# Computed formation energy, density of states near the Fermi level, density and volume per atom of crystals of space group I4/mmm

All values in the following table come from PW91 calculations in SIESTA 5.4.2 and give the formation energy, density of states near the Fermi level, density and volume per atom of 12 crystals of space group I4/mmm.

```
crystal   formation energy (eV/atom)  DOS within 0.2 eV of the Fermi level (states/eV per atom)  density (g/cm³)  volume per atom (Å³)
LiReBiSb                       0.314                                                      0.703              9.6                  22.6
Al2CoRu                       -0.641                                                      0.536              7.0                  12.7
NaSn2                         -0.124                                                      0.472              5.0                  28.6
BaSn2P2                       -0.290                                                      0.455              5.0                  28.9
HfNb2N3                       -1.522                                                      0.405             10.0                  11.3
CoSi2                         -0.053                                                      0.388              5.2                  12.2
BaGe2P2                       -0.356                                                      0.387              4.7                  24.4
Zr2TiN3                       -1.971                                                      0.380              6.6                  11.5
HfTi2N3                       -2.018                                                      0.373              8.3                  10.5
BaHg2P2                       -0.592                                                      0.347              8.2                  24.3
Zr2HfN3                       -2.031                                                      0.314              9.2                  12.1
VAl3                          -0.294                                                      0.205              3.7                  14.8
```

Looking at the volume per atom, the values span from 10.5 Å³ for HfTi2N3 to 28.9 Å³ for BaSn2P2. As a rule of thumb for this table, a larger volume per atom goes along with a higher formation energy, though not in every case. BaGe2P2 and CoSi2 break the pattern: BaGe2P2 has the larger volume per atom of the two (24.4 Å³ versus 12.2 Å³), and still its formation energy (-0.356 eV/atom) is lower than that of CoSi2 (-0.053 eV/atom). Although the volume per atom of CoSi2 (12.2 Å³) is almost equal to that of Zr2HfN3 (12.1 Å³), the two crystals differ markedly in formation energy: -0.053 eV/atom against -2.031 eV/atom. If we separate out the 3 crystals that contain phosphorus, their mean volume per atom is 25.9 Å³, against 15.1 Å³ for the remainder of the table.